The table below gives the densities of states near the Fermi level of 11 crystals of space group I4/mmm, which I calculated with vdW-DF2 in SIESTA 5.4.2. All structures used here had first been relaxed with PBEsol. I did not calculate the mean atomic mass. It follows from the chemical formula.

```
crystal   mean atomic mass (u)  DOS within 0.2 eV of the Fermi level (states/eV per atom)
HfAuGe                     149                                                       0.27
HfAgGe                     120                                                       0.25
HfCuGe                     105                                                       0.27
TaGa3                       98                                                       0.20
YPd2Si2                     72                                                       0.46
TaAl3                       65                                                       0.15
BaMn2Si2                    61                                                       0.68
TiSn2N2O                    55                                                       0.34
ZrCo2Si2                    53                                                       0.50
YCo2Si2                     53                                                       0.55
YNi2Si2                     52                                                       0.59
```

I see a general tendency for the density of states near the Fermi level to decrease as the mean atomic mass increases. HfAuGe and TaAl3 go against this: HfAuGe has the higher mean atomic mass of the two (149 u against 65 u), yet its density of states near the Fermi level is higher (0.27 states/eV per atom against 0.15 states/eV per atom). Replacing one element by the next in its group does not shift the density of states near the Fermi level consistently (HfCuGe 0.27 states/eV per atom, HfAgGe 0.25 states/eV per atom, HfAuGe 0.27 states/eV per atom).